We calculated the band gap, effective electron mass and effective hole mass of 6 crystals that contain oxygen with r2SCAN+D4, using VASP 6.6.1, and list them in the table. The calculations use crystal structures that had already been relaxed with another method, PBE.

| crystal | band gap (eV) | electron mass (mₑ) | hole mass (mₑ) |
|---|---|---|---|
| Li3AsO4 (Pmn2_1) | 4.782 | 0.60 | 3.040 |
| SiSbAsO7 (P6_3) | 2.667 | 0.51 | 3.021 |
| MgZn6O7 (Imm2) | 1.326 | 0.21 | 0.639 |
| MgZnCd2O4 (P3m1) | 0.761 | 0.17 | 0.528 |
| Cu2O (Pn-3m) | 0.691 | 0.90 | 0.493 |
| Na2Li2Se3O (P3m1) | 0.446 | 0.41 | 0.797 |

Crystals with a larger effective hole mass tend to have a larger band gap as well. Na2Li2Se3O and MgZnCd2O4 provide a counterexample. The effective hole mass of Na2Li2Se3O is larger (0.797 mₑ against 0.528 mₑ), but the band gap of Na2Li2Se3O is smaller (0.446 eV against 0.761 eV). Li3AsO4 and SiSbAsO7 have nearly the same effective hole mass, 3.040 mₑ and 3.021 mₑ, but clearly different band gaps, 4.782 eV and 2.667 eV. Of the crystals in the table, Li3AsO4 has the largest effective hole mass, at 3.040 mₑ, while Cu2O has the smallest, at 0.493 mₑ.